### Computed formation energy and volume per atom, crystals that contain barium

Below are the formation energy and volume per atom for 9 crystals that contain barium. All values are my own calculations, done with PET-OMAD-S+D3(BJ) in UPET 0.3.1.

| crystal | structure | formation energy (eV/atom) | volume per atom (Å³) |
|---|---|---|---|
| BaCSNCl | P2_1/m | -1.213 | 21.6 |
| BaAg2S2 | P-3m1 | -0.967 | 21.9 |
| BaNa2S2 | P-3m1 | -1.608 | 25.3 |
| BaS2 | C2/c | -1.627 | 27.2 |
| BaSeS | Cc | -1.489 | 28.8 |
| BaCl2 | fluorite | -2.726 | 30.7 |
| BaCl2 | CdI2 type | -2.585 | 34.9 |
| BaTe | rock salt | -1.753 | 40.0 |
| CsRbBa2Cl6 | P4/mmm | -2.317 | 40.2 |

As a rule in this table, a larger volume per atom goes together with a lower formation energy. BaTe and BaCl2 (fluorite) go against this. BaTe has the larger volume per atom of the two, 40.0 Å³ compared with 30.7 Å³, but its formation energy, -1.753 eV/atom, is higher than the -2.726 eV/atom of BaCl2 (fluorite).